## Poisson's ratio, elastic constant C11 and elastic constant C13 for crystals of space group P3m1 that contain sulfur

This table holds calculated Poisson's ratio, elastic constant C11 and elastic constant C13 for 16 crystals of space group P3m1 that contain sulfur. The method was PET-MAD-S 1.6+D3(BJ), and the program was UPET.

```
crystal      Poisson's ratio  C11 (GPa)  C13 (GPa)
HfSnSe3S                0.26     117.75         11
Sn4SeS7                 0.26     127.34         13
Ga3In5Se6S2             0.27      81.15         11
Ge4SeS7                 0.28     143.88         13
In4SeS3                 0.28      76.80         14
Zn2TeS                  0.30      98.81         36
In2CS                   0.32     145.90         37
Zn4Hg4Te5S3             0.34      70.13         36
Mg3Se2S                 0.34      82.21         33
Mg3CdSeS3               0.35      83.74         40
Zn2Cd4TeS5              0.36      88.70         43
Cd2TeS                  0.37      69.71         36
Mg2Cd4TeS5              0.37      83.63         39
Hg2TeS                  0.37      63.47         34
CdHgSeS                 0.38      74.25         40
Hg3SeS2                 0.40      70.47         40
```

Group 1: the 4 crystals that contain mercury, mean Poisson's ratio 0.37. Group 2: all others, mean Poisson's ratio 0.31. In most cases, where the elastic constant C13 is higher, the Poisson's ratio is higher.

The trend fails for In2CS against Hg2TeS. Elastic constant C13: 37 GPa and 34 GPa. Poisson's ratio: 0.32 and 0.37. The Poisson's ratio of In2CS is lower despite the higher elastic constant C13. One more exception concerns Mg3CdSeS3 and Cd2TeS. The elastic constant C13 is 40 GPa for Mg3CdSeS3 and 36 GPa for Cd2TeS, so it is higher for Mg3CdSeS3. The Poisson's ratio is 0.35 for Mg3CdSeS3 and 0.37 for Cd2TeS. So Mg3CdSeS3 has the lower Poisson's ratio here as well.